## Maximum atomic spin moment and maximum gap near the Fermi level of nitrogen vacancies

Listed below are 7 nitrogen vacancies, each with its maximum atomic spin moment and maximum gap near the Fermi level, all calculated with HSE06 as implemented in VASP. The structures used here are those obtained from a previous relaxation with r2SCAN.

```
crystal	crystal structure	defect	max. spin moment of an atom (μB)	max. gap near the Fermi level (eV)
Hf3Si3N8	C2	N vacancy (site 3 of 4), cell of 27 atoms	0.309	1.50
AlGaB4N6	Pm	N vacancy (site 3 of 6), cell of 23 atoms	0.302	2.43
Si5GeN8	Pm	N vacancy (site 2 of 8), cell of 27 atoms	0.227	1.81
AgCNO	R3m	N vacancy, cell of 31 atoms	0.214	2.99
Si3Ge3N8	Cc	N vacancy (site 6 of 8), cell of 27 atoms	0.181	1.89
ScN	zinc blende	N vacancy, cell of 31 atoms	0.045	1.81
Al3AsPN	Imm2	N vacancy, cell of 29 atoms	0.039	0.44
```

The maximum gap near the Fermi level ranges from 0.44 eV for the N vacancy in Al3AsPN to 2.99 eV for the N vacancy in AgCNO. Comparing the maximum atomic spin moment with the maximum gap near the Fermi level across the table reveals no consistent pattern.